Crystals of two elements: Young's modulus and mean nearest-neighbour distance

Below you'll find Young's modulus and mean nearest-neighbour distance of 9 crystals of two elements, as calculated with PBE+rVV10L in VASP 6.6.1.

```
crystal             Young's modulus (GPa)  mean nearest-neighbour distance (Å)
GaN (zinc blende)                     258                                 1.96
SnC (wurtzite)                        209                                 2.20
SnC (zinc blende)                     205                                 2.20
GaAs (zinc blende)                    100                                 2.48
GaSb (zinc blende)                     70                                 2.68
InAs (zinc blende)                     64                                 2.67
CdSe (wurtzite)                        37                                 2.67
CdTe (wurtzite)                        33                                 2.84
MgI2 (CdI2 type)                       21                                 2.93
```

- In general, a larger mean nearest-neighbour distance goes with a lower Young's modulus in this table.
- Compare GaSb with CdSe: GaSb has the larger mean nearest-neighbour distance, 2.68 Å against 2.67 Å, while its Young's modulus of 70 GPa is higher than the 37 GPa of CdSe.
- Of all entries, MgI2 shows the largest mean nearest-neighbour distance, 2.93 Å, and GaN the smallest, 1.96 Å.